Effective hole mass and band gap across a set of crystals of space group C2

Here we collect 12 crystals of space group C2 and list their effective hole mass and band gap. All values were calculated with GLLB-SC, using GPAW 26.7.0. Before these calculations, the structures had been relaxed with PBE, which is not the method used for the values here.

| crystal | hole mass (mₑ) | band gap (eV) |
|---|---|---|
| Si3GeO8 | 2.931 | 8.074 |
| SiGe3O8 | 3.333 | 6.572 |
| Ca2WMoO8 | 4.493 | 5.323 |
| Si2SeS3 | 1.504 | 4.880 |
| Si2Se3S | 1.179 | 4.251 |
| Zr3Ge3N8 | 1.154 | 3.388 |
| Mg2Cd2P2BrCl | 1.196 | 3.265 |
| Zr3SiGe2N8 | 1.038 | 3.251 |
| Ga6AsP5 | 0.210 | 2.276 |
| Mg3Zn2CdHg2Te8 | 0.276 | 1.809 |
| MgZn2Cd3Hg2Te8 | 0.175 | 1.084 |
| CdHg5Te6 | 0.629 | 1.048 |

The effective hole mass runs from 0.175 mₑ for MgZn2Cd3Hg2Te8 up to 4.493 mₑ for Ca2WMoO8. A larger effective hole mass usually goes with a larger band gap in this table. This is a tendency, and it has exceptions. Ca2WMoO8 and Si3GeO8 run against this: Ca2WMoO8 has the larger effective hole mass (4.493 mₑ against 2.931 mₑ), yet its band gap is smaller (5.323 eV against 8.074 eV). CdHg5Te6 and Ga6AsP5 likewise do not follow the tendency. With 0.629 mₑ, CdHg5Te6 has the larger effective hole mass (compared with 0.210 mₑ for Ga6AsP5), but the band gap of CdHg5Te6 is smaller, 1.048 eV as opposed to 2.276 eV. It helps to group the crystals. Those that contain oxygen, 3 in all, have a mean effective hole mass of 3.586 mₑ, while the others come to 0.818 mₑ.